A table of crystals of space group P31m that contain phosphorus with their band gap, volume per atom, lattice parameter c and formation energy

The table below listed the band gap, volume per atom, lattice parameter c and formation energy of 10 crystals of space group P31m that contain phosphorus, all calculated with r2SCAN in VASP.

<table>
<tr><th>crystal</th><th>band gap (eV)</th><th>volume per atom (Å³)</th><th>c (Å)</th><th>formation energy (eV/atom)</th></tr>
<tr><td>Ga6Sb3AsP2</td><td>0.00</td><td>24.8</td><td>6.80</td><td>−0.2805</td></tr>
<tr><td>In6P5N</td><td>0.35</td><td>23.7</td><td>6.65</td><td>−0.2833</td></tr>
<tr><td>Al3Ga3SbAs3P2</td><td>1.48</td><td>22.8</td><td>6.59</td><td>−0.4994</td></tr>
<tr><td>Mg3Si2GeP6</td><td>0.00</td><td>21.6</td><td>6.61</td><td>−0.2853</td></tr>
<tr><td>Al5InP6</td><td>2.19</td><td>21.3</td><td>6.43</td><td>−0.6778</td></tr>
<tr><td>Al6As3P2N</td><td>1.31</td><td>19.4</td><td>6.22</td><td>−0.7143</td></tr>
<tr><td>Al6As3PN2</td><td>0.18</td><td>17.5</td><td>6.03</td><td>−0.7051</td></tr>
<tr><td>Al2Ga3InP3N3</td><td>0.00</td><td>15.9</td><td>5.87</td><td>−0.5590</td></tr>
<tr><td>Al3B3Sb2PN3</td><td>0.00</td><td>13.4</td><td>5.61</td><td>−0.4765</td></tr>
<tr><td>Al3B3SbP2N3</td><td>0.88</td><td>12.3</td><td>5.45</td><td>−0.6911</td></tr>
</table>

In this set, the lattice parameter c ranged from 5.45 Å for Al3B3SbP2N3 to 6.80 Å for Ga6Sb3AsP2. The table showed a tendency for the volume per atom to be larger in crystals whose lattice parameter c was larger. This did not hold for Mg3Si2GeP6 and Al3Ga3SbAs3P2. Although the lattice parameter c was larger for Mg3Si2GeP6 (6.61 Å) than for Al3Ga3SbAs3P2 (6.59 Å), the volume per atom of Mg3Si2GeP6 (21.6 Å³) was smaller than that of Al3Ga3SbAs3P2 (22.8 Å³). Averaged over the 7 crystals that contain aluminium, the lattice parameter c was 6.03 Å. The remaining crystals averaged 6.69 Å.